# Calculated mean nearest-neighbour distance, density and formation energy, crystals of space group Pm

For 10 crystals of space group Pm, the mean nearest-neighbour distance, density and formation energy were calculated with PBEsol using Quantum ESPRESSO. The results are tabulated below. The mean atomic mass in the table was not calculated in these runs. It follows from the formula.

```
crystal      mean nearest-neighbour distance (Å)  mean atomic mass (u)  density (g/cm³)  formation energy (eV/atom)
Sr6Ca3La5                                 3.7181                    96            3.783                      0.1296
GaIn7Sb2As6                               2.6181                    98            5.613                     −0.1579
NbPt4MoSi6                                2.4409                    95           10.663                     −0.7187
La4HN3F2                                  2.4274                    64            6.253                     −2.0544
NiPd3Ir2Si3                               2.3616                    94           11.662                     −0.6094
CoNi2PdGe4                                2.3475                    72            8.723                     −0.3669
Ni2Pt2Si3Ge                               2.3447                    83           10.065                     −0.5948
CoPt3B4                                   1.9953                    86           13.647                     −0.0892
Hf2WMoO10                                 1.8855                    57            7.398                     −2.6050
Ba3PbS4O12                                1.7645                    47            4.949                     −2.0408
```

A higher mean atomic mass tended to go with a larger mean nearest-neighbour distance in this table. CoPt3B4 and La4HN3F2 were one exception. Although CoPt3B4 had the higher mean atomic mass (86 u, against 64 u for La4HN3F2), its mean nearest-neighbour distance of 1.9953 Å was smaller than the 2.4274 Å of La4HN3F2.